We calculated the volume per atom and maximum zone-centre phonon frequency without LO shift of 18 crystals of space group R3 with PET-OMat-S in UPET 0.3.1 and list the results below. Unlike the other columns, the mean atomic mass comes from the formula, not from the calculations.

| crystal | volume per atom (Å³) | max. phonon at Γ, no LO shift (cm⁻¹) | mean atomic mass (u) |
|---|---|---|---|
| Co3PdPt3 | 13.8 | 200.2 | 124.1 |
| Cu5AuCl6 | 20.6 | 267.4 | 60.6 |
| Ti2RuBiO6 | 11.7 | 564.1 | 50.2 |
| Pt3TeO6 | 13.6 | 542.2 | 80.9 |
| Ti2CrNiO6 | 10.7 | 668.0 | 30.2 |
| FeRuBi2O6 | 13.2 | 608.8 | 67.1 |
| FeNi2TeO6 | 11.0 | 636.3 | 39.7 |
| Li2TaNbS6 | 20.0 | 441.3 | 48.0 |
| Ru4Ge3Sn | 15.4 | 267.5 | 92.6 |
| Sc2FeNiO6 | 11.0 | 586.6 | 30.0 |
| Ti4Si3Ge | 15.5 | 381.5 | 43.5 |
| MgTi2CoO6 | 10.6 | 679.1 | 27.5 |
| Sc2MnFeO6 | 11.3 | 603.7 | 29.7 |
| PtIr3Sn4 | 18.7 | 183.9 | 155.8 |
| Li2WSnS6 | 22.2 | 419.1 | 50.9 |
| Mg2ZrVS6 | 20.0 | 346.4 | 38.3 |
| Fe3PdPt3 | 14.3 | 204.4 | 122.7 |
| InAu4Sb | 20.8 | 160.8 | 170.7 |

The volume per atom broadly decreases as the maximum zone-centre phonon frequency without LO shift increases across the table. The trend does not hold for Li2WSnS6 relative to Co3PdPt3. The maximum zone-centre phonon frequency without LO shift is higher for Li2WSnS6 (419.1 cm⁻¹) than for Co3PdPt3 (200.2 cm⁻¹), while the volume per atom is larger for Li2WSnS6 (22.2 Å³) than for Co3PdPt3 (13.8 Å³). Comparing Li2TaNbS6 with Fe3PdPt3 gives a further deviation, since Li2TaNbS6 combines the higher maximum zone-centre phonon frequency without LO shift (441.3 cm⁻¹, against 204.4 cm⁻¹ for Fe3PdPt3) with the larger volume per atom (20.0 Å³, against 14.3 Å³). The smallest volume per atom, 10.6 Å³, belongs to MgTi2CoO6, and the largest, 22.2 Å³, to Li2WSnS6. Cu5AuCl6 and Ru4Ge3Sn are almost alike in maximum zone-centre phonon frequency without LO shift, at 267.4 cm⁻¹ and 267.5 cm⁻¹, while their values of volume per atom, 20.6 Å³ and 15.4 Å³, are well apart. A mean volume per atom of 20.7 Å³ is found for the 3 crystals that contain sulfur, compared with 14.1 Å³ for all others. Whether every crystal listed here can actually be made is not settled by such calculations, and some are known only on paper.